### Crystals of space group Immm compared by formation energy, lattice parameter b, density and mean nearest-neighbour distance

The table lists the formation energy, lattice parameter b, density and mean nearest-neighbour distance of 9 crystals of space group Immm, calculated with PBE+D3(BJ) in SIESTA.

| crystal | formation energy (eV/atom) | b (Å) | density (g/cm³) | mean nearest-neighbour distance (Å) |
|---|---|---|---|---|
| Ca2BeF6 | -3.4759 | 5.2024 | 3.13 | 1.987 |
| Mg3Zn2Se5 | -0.9845 | 5.3882 | 5.09 | 2.663 |
| Cs2CdClF3 | -2.4705 | 5.1099 | 4.47 | 2.479 |
| Mg6SiGe2 | -0.2414 | 6.3315 | 2.78 | 2.735 |
| Mg3Zn2S5 | -1.3514 | 5.1315 | 3.59 | 2.535 |
| Ca2ZnF6 | -3.4849 | 5.3508 | 3.76 | 2.252 |
| Ca2MgF6 | -3.8945 | 5.3419 | 3.20 | 2.236 |
| K3BrCl2 | -2.2306 | 6.3841 | 2.29 | 3.143 |
| Mg3Zn2O5 | -2.4369 | 4.2492 | 4.91 | 2.110 |

Of all entries, K3BrCl2 has the largest lattice parameter b, at 6.3841 Å, and Mg3Zn2O5 the smallest lattice parameter b, at 4.2492 Å. The lattice parameter b and the mean nearest-neighbour distance tend to rise together: a larger lattice parameter b usually comes with a larger mean nearest-neighbour distance.

Ca2BeF6 runs against this tendency: its lattice parameter b is larger than that of Cs2CdClF3 (5.2024 Å against 5.1099 Å), yet its mean nearest-neighbour distance is smaller (1.987 Å against 2.479 Å). Compare Ca2BeF6 and Mg3Zn2S5: the lattice parameter b is 5.2024 Å and 5.1315 Å, nearly equal, while the mean nearest-neighbour distance is 1.987 Å and 2.535 Å.